Crystals that contain tantalum: formation energy and mean nearest-neighbour distance

In this experiment 8 crystals that contain tantalum were calculated with SCAN in VASP 6.6.1, and their formation energy and mean nearest-neighbour distance are set out below.

| crystal | structure | formation energy (eV/atom) | mean nearest-neighbour distance (Å) |
|---|---|---|---|
| LuYTa2O8 | P2 | -3.584 | 1.965 |
| BaTaNO2 | P4mm | -2.641 | 2.115 |
| TaNb3N4 | Pmm2 | -1.259 | 2.224 |
| Ta2AlC | R3m | -0.543 | 2.331 |
| TaC | P-62m | -0.136 | 2.150 |
| Ti2TaAl6 | C222 | -0.123 | 2.700 |
| TaAg | Cmmm | 0.347 | 2.715 |
| Ta3GeSn2 | P3m1 | 0.391 | 2.685 |

The mean nearest-neighbour distance and the formation energy broadly go together: crystals whose mean nearest-neighbour distance is larger mostly have a higher formation energy. A departure from this is found for TaNb3N4 and TaC. Although the mean nearest-neighbour distance of TaNb3N4 is larger (2.224 Å versus 2.150 Å), its formation energy is lower (-1.259 eV/atom versus -0.136 eV/atom). TaAg shows the largest mean nearest-neighbour distance in the table (2.715 Å), LuYTa2O8 the smallest (1.965 Å).